## Crystals of four elements, calculated minimum direct gap and formation energy

Calculated minimum direct gap and formation energy of 12 crystals of four elements (PBE, CP2K 2026.2). The mean atomic mass requires no calculation, only the formula.

```
crystal	structure	minimum direct gap (eV)	formation energy (eV/atom)	mean atomic mass (u)
SnPb4SeS4	R3m	0.16	-0.544	115.5
CaScTlN2	R3m	1.96	-0.809	63.5
ZrHf2GeO8	C222	3.74	-2.978	54.1
VBi2PO8	I-4	2.33	-1.786	52.3
K2Si2Pb2O7	P-3	3.24	-2.142	50.8
LaY2AlO6	Cm	2.83	-3.181	44.0
Sc3GaIn2N6	Cm	1.65	-0.904	43.2
Y3Sc2GaN6	P3m1	1.02	-1.496	42.5
Sc8GaInN10	P-1	1.11	-1.480	34.2
YSc3AlN5	Cm	1.22	-1.681	32.1
LiNiIO6	P312	1.08	-0.481	32.1
ZrSi2GeO8	Imm2	2.18	-2.348	29.0
```

As the minimum direct gap rises, the formation energy mostly falls. CaScTlN2 is an exception: its minimum direct gap is larger than that of Y3Sc2GaN6 (1.96 eV against 1.02 eV), yet its formation energy is higher (-0.809 eV/atom against -1.496 eV/atom). Mean minimum direct gap: 2.57 eV for the 6 crystals that contain oxygen, 1.19 eV for the rest. At 3.74 eV, the minimum direct gap of ZrHf2GeO8 is the largest minimum direct gap in the table. At 0.16 eV, that of SnPb4SeS4 is the smallest minimum direct gap.